## Results for crystals that contain selenium: formation energy and volume per atom

Below, the formation energy and volume per atom are listed for 15 crystals that contain selenium. These values were obtained from calculations with r2SCAN+D3(BJ) in the unnamed code. The mean atomic mass in the table was not calculated but follows from the formula of each crystal.

```
crystal       structure  formation energy (eV/atom)  volume per atom (Å³)  mean atomic mass (u)
ZrHf4Se8S2         P3m1                     -1.6210                24.679                   100
ZrHf3Te4Se3S         Cm                     -1.3036                28.055                   117
Hf2TiWSe3S5          Pm                     -1.2353                21.402                    82
NbWSe2S2             Pm                     -0.9598                20.025                    83
ZnCd2Se2S         I-4m2                     -0.7932                25.153                    80
Sn3SeS5              R3                     -0.5705                23.592                    66
MoTeSe           Pmn2_1                     -0.4543                23.989                   101
GaBiTeSe2           R3m                     -0.3571                26.823                   113
Pd4SeS7            P3m1                     -0.3215                17.683                    61
BiSbTeSe2            Cm                     -0.3101                29.916                   123
CdHg4Te4Se          R3m                     -0.2446                33.624                   150
Hg6Se5S              R3                     -0.2390                28.459                   136
Sb4Te3Se2S           Cm                     -0.2218                29.454                   106
As3PSe6              Pm                     -0.0699                23.592                    73
In4TeSeC2           R3m                      0.2944                23.307                    86
```

The formation energy is highest for In4TeSeC2 (0.2944 eV/atom) and lowest for ZrHf4Se8S2 (-1.6210 eV/atom). In this table, the volume per atom does not follow the formation energy in any clear way.